**Mean nearest-neighbour distance, band gap and minimum optical phonon frequency for a set of crystals that contain oxygen**

We ran PBE calculations in VASP 6.6.1 for 9 crystals that contain oxygen and report their mean nearest-neighbour distance, band gap and minimum optical phonon frequency in the following table.

```
crystal,structure,mean nearest-neighbour distance (Å),band gap (eV),min. optical phonon at Γ (cm⁻¹)
MgCdC2O6,R-3,1.4851,3.5,132.0
LiGeBO4,I-4,1.6025,4.5,231.1
MgTiO3,C2/c,1.8519,3.9,75.6
Ti3GeO8,P-4m2,1.9300,2.0,71.8
MgTaNbO6,P4_2nm,2.0027,2.5,-55.9
Zr3Hf2O10,I4/mmm,2.2048,3.4,41.1
SrCeO3,P3m1,2.3091,1.9,107.2
NaLuO2,R-3m,2.3271,3.6,124.0
ZnSnO2,P4/mmm,2.3637,0.0,-186.1
```

The highest minimum optical phonon frequency belongs to LiGeBO4, at 231.1 cm⁻¹. The lowest belongs to ZnSnO2, at -186.1 cm⁻¹. The band gap and the minimum optical phonon frequency broadly follow each other in this table: where one is larger, the other is mostly higher. Against the tendency, the minimum optical phonon frequency of Zr3Hf2O10 is lower than that of SrCeO3 (41.1 cm⁻¹ against 107.2 cm⁻¹), even though Zr3Hf2O10 has the larger band gap (3.4 eV against 1.9 eV). A band gap from PBE is usually smaller than the measured one. A negative phonon frequency in this table should be read as an imaginary frequency. Its presence means the structure, as it stands, is not a stable one.